### Mean nearest-neighbour distance and band gap of crystals of space group I-42d

The table below covers 7 crystals of space group I-42d and gives the mean nearest-neighbour distance and band gap of each. rev-vdW-DF2 calculations in VASP 6.6.1 supply every value.

| crystal | mean nearest-neighbour distance (Å) | band gap (eV) |
|---|---|---|
| SiO2 | 1.63 | 5.74 |
| SiSe2 | 2.31 | 2.17 |
| GeSe2 | 2.40 | 1.17 |
| InAgSe2 | 2.64 | 0.00 |
| InCuSe2 | 2.48 | 0.00 |
| CrS2 | 2.17 | 0.00 |
| CdGeAs2 | 2.52 | 0.00 |

SiO2 shows the smallest mean nearest-neighbour distance (1.63 Å), while InAgSe2 shows the largest (2.64 Å). The data show a tendency for the mean nearest-neighbour distance to fall as the band gap rises, so crystals with a larger band gap mostly show a smaller mean nearest-neighbour distance. GeSe2 breaks the pattern relative to CrS2. Its band gap is larger (1.17 eV against 0.00 eV), while its mean nearest-neighbour distance is larger (2.40 Å against 2.17 Å).